# Crystals that contain aluminium: calculated density of states near the Fermi level, volume per atom and formation energy

The table below lists the density of states near the Fermi level, volume per atom and formation energy of 11 crystals that contain aluminium, all calculated with mBEEF in VASP 6.6.1.

<table>
<tr><th>crystal</th><th>DOS within 0.2 eV of the Fermi level (states/eV per atom)</th><th>volume per atom (Å³)</th><th>formation energy (eV/atom)</th></tr>
<tr><td>AlAu2 (I4/mmm)</td><td>0.23</td><td>15.9</td><td>-0.4754</td></tr>
<tr><td>Al3W (I4/mmm)</td><td>0.68</td><td>14.7</td><td>-0.1226</td></tr>
<tr><td>NbAl3Mo4 (P4/mmm)</td><td>0.62</td><td>15.5</td><td>-0.0852</td></tr>
<tr><td>Al4Ni3Ru (P4/mmm)</td><td>0.33</td><td>12.0</td><td>-0.8242</td></tr>
<tr><td>Al4Ni3Rh (P4/mmm)</td><td>0.48</td><td>12.0</td><td>-0.8889</td></tr>
<tr><td>TaAl2W5 (P-4m2)</td><td>0.28</td><td>15.2</td><td>-0.1353</td></tr>
<tr><td>Al2Ru3Mo3 (R32)</td><td>0.71</td><td>14.3</td><td>-0.2432</td></tr>
<tr><td>TiNbAlC (P-3m1)</td><td>0.30</td><td>14.0</td><td>-0.6896</td></tr>
<tr><td>TaAl3 (I4/mmm)</td><td>0.15</td><td>15.4</td><td>-0.3447</td></tr>
<tr><td>NbAl2W5 (P-4m2)</td><td>0.28</td><td>15.2</td><td>-0.1398</td></tr>
<tr><td>Zn2Al3 (P-3m1)</td><td>0.39</td><td>17.1</td><td>0.1397</td></tr>
</table>

Crystals with a higher formation energy mostly show a larger volume per atom too, even if a few do not follow this pattern. Compare Al3W with AlAu2. Although Al3W has the higher formation energy (-0.1226 eV/atom versus -0.4754 eV/atom), its volume per atom of 14.7 Å³ is smaller than that of AlAu2, which is 15.9 Å³.